For 9 crystals that contain vanadium we calculated the densities of states near the Fermi level with rev-vdW-DF2, using Quantum ESPRESSO. The results are collected in the table below. Note for newcomers: the mean atomic mass column comes from the chemical formula, not from the calculations.

```
crystal,structure,DOS within 0.2 eV of the Fermi level (states/eV per atom),mean atomic mass (u)
VInGeC,R3m,0.3,62.60
VWSe2S2,P3m1,0.5,76.14
VGeSnC,P3m1,0.6,63.57
VGe2As,R3m,0.6,67.78
VGaGe2,R3m,0.7,66.48
VWP2Cl2,P-6m2,0.7,61.27
VSe2,CdI2 type,0.8,69.63
VN,rock salt,0.9,32.47
V2TeI2O,P4mm,0.9,83.21
```

Knowing the mean atomic mass of a crystal in this set does not tell you much about its density of states near the Fermi level. Although the mean atomic mass of VInGeC (62.60 u) almost matches that of VGeSnC (63.57 u), the density of states near the Fermi level does not: 0.3 states/eV per atom against 0.6 states/eV per atom.